Density of states near the Fermi level and defect formation energy across point defects in crystals that contain zirconium, computed values

For 15 point defects in crystals that contain zirconium we computed the density of states near the Fermi level and defect formation energy with PBE in the unnamed code, and the results are collected in the table.

| crystal | crystal structure | defect | DOS within 0.4 eV of the Fermi level (states/eV per atom) | defect formation energy (eV) |
|---|---|---|---|---|
| Zr2Hf3N5 | R-3m | N vacancy (site 2 of 3), cell of 29 atoms | 0.34 | 3.03 |
| ZrNiRuSi2 | I-4m2 | Si vacancy, cell of 24 atoms | 0.61 | 2.93 |
| Zr6MnTe2 | P-62m | Mn-on-Te antisite, cell of 27 atoms | 1.01 | 2.68 |
| Zr2As3P | Pm | P vacancy (7-fold site), cell of 23 atoms | 0.32 | 2.48 |
| Zr3Au | Pm-3n | Zr vacancy, cell of 31 atoms | 1.09 | 2.23 |
| Zr3Hf2N5 | R-3m | Hf vacancy, cell of 29 atoms | 0.27 | 2.18 |
| ZrTiInN | P-6m2 | In vacancy (next to 6 In and 6 Ti), cell of 31 atoms | 0.58 | 2.16 |
| Zr3HfIn6Au6 | I-42m | In vacancy (next to 6 Au, 1 Hf, 2 In and 3 Zr), cell of 31 atoms | 0.69 | 1.47 |
| ZrHfNbN3 | Imm2 | Nb-on-Hf antisite, cell of 30 atoms | 0.35 | 1.37 |
| ZrHfN2 | C2/m | H interstitial, cell of 33 atoms | 0.31 | 1.36 |
| ZrHf6TiC2N6 | Pm | C-on-N antisite (site 1 of 6), cell of 32 atoms | 0.30 | 1.23 |
| ZrTi2C3 | P-3m1 | C vacancy (next to 3 Ti and 3 Zr), cell of 23 atoms | 0.25 | 0.98 |
| ZrTiSi2 | Pmn2_1 | Ti-on-Zr antisite, cell of 32 atoms | 0.40 | 0.47 |
| Zr2Ni | I4/mcm | H interstitial, cell of 25 atoms | 1.10 | −0.65 |
| Zr3TiN2 | Amm2 | N interstitial, cell of 25 atoms | 0.51 | −2.73 |

In the defect formation energy column the two ends are the N vacancy in Zr2Hf3N5 and the N interstitial in Zr3TiN2: the N vacancy in Zr2Hf3N5 has the highest defect formation energy with 3.03 eV, and the N interstitial in Zr3TiN2 the lowest defect formation energy with −2.73 eV. For this set of crystals there is no obvious connection between the defect formation energy and the density of states near the Fermi level. Of the crystals in the table, 5 contain titanium. Their mean defect formation energy is 0.42 eV, while the others have a mean of 1.91 eV.

Each defect is neutral, and its energy is counted for atoms exchanged with the pure elements.